Computed Fermi velocity and density of states near the Fermi level in crystals that contain hafnium

Here I collect 9 crystals that contain hafnium together with their Fermi velocity and density of states near the Fermi level. All values come from my own PBE+SOC calculations in FLEUR MaX-R8.1. The crystal structures had been relaxed beforehand with a different method, PBEsol.

\begin{tabular}{lrrr}
\hline
crystal & structure & mean Fermi velocity (×10⁵ m/s) & DOS within 0.2 eV of the Fermi level (states/eV per atom) \\
\hline
HfN & rock salt & 10.738 & 0.3 \\
HfNbCN & P4/mmm & 7.926 & 0.4 \\
ZrHfCO & P4/mmm & 7.628 & 0.3 \\
ZrHfAsC & P4/mmm & 7.237 & 0.3 \\
HfRu & CsCl type & 7.125 & 0.2 \\
HfNbC2 & R-3m & 6.406 & 0.3 \\
Hf2Pd & I4/mmm & 4.749 & 0.6 \\
ZrHfSiC & P4/mmm & 4.076 & 0.2 \\
HfTiMo2 & P2/m & 4.065 & 1.1 \\
\hline
\end{tabular}

A plot of Fermi velocity against density of states near the Fermi level for these crystals would show no clear trend. If we sort the table by Fermi velocity, HfTiMo2 comes at one end with 4.065 ×10⁵ m/s and HfN at the other with 10.738 ×10⁵ m/s.